# Results for mean nearest-neighbour distance and surface energy of films with (110) faces

For 8 films with (110) faces, the mean nearest-neighbour distance and surface energy were calculated with PET-OMat-S in UPET, and the results are collected in the following table.

| crystal | crystal structure | film | mean nearest-neighbour distance (Å) | surface energy (J/m²) |
|---|---|---|---|---|
| FeNi3B2(110) | Fmm2 | 5.4 Å | 2.023 | 2.36 |
| ZrN(110) | rock salt | 8.1 Å | 2.188 | 2.27 |
| La2Co3(110) | Cmce | 6.4 Å | 2.428 | 0.94 |
| MoAs(110) | I4_1md | 4.7 Å | 2.532 | 1.20 |
| SnSe(110) | rock salt | 19.2 Å | 2.909 | 0.27 |
| GaP(110) | zinc blende | 7.8 Å | 2.359 | 0.74 |
| Ga2Au(110) | antifluorite | 11.0 Å | 2.661 | 0.65 |
| Pb5TeS4(110) | C2/m | 8.2 Å | 2.767 | 0.29 |

Crystals with a higher surface energy tend to have a smaller mean nearest-neighbour distance. Comparison of MoAs(110) with GaP(110) shows a departure from this pattern. The surface energy of MoAs(110) is higher (1.20 J/m² compared with 0.74 J/m²), whereas its mean nearest-neighbour distance is larger (2.532 Å compared with 2.359 Å).